## Calculated mean nearest-neighbour distance and density of crystals of space group P2/m

The table lists 6 crystals of space group P2/m with their mean nearest-neighbour distance and density. All values were calculated with PBEsol in GPAW 26.7.0.

```
crystal    mean nearest-neighbour distance (Å)  density (g/cm³)
Si3SnO8                                   1.82             5.13
Zn2AgPd                                   2.66             9.75
Cu3Au5Sn8                                 2.69            10.55
CrFeB8                                    1.77             4.50
WMo7                                      2.71            11.56
In2NiAu                                   2.66            10.41
```

Of all crystals here, WMo7 has the highest density. Its value is 11.56 g/cm³. The lowest density belongs to CrFeB8, with 4.50 g/cm³. The table shows a trend. When the mean nearest-neighbour distance is larger, the density is mostly higher too.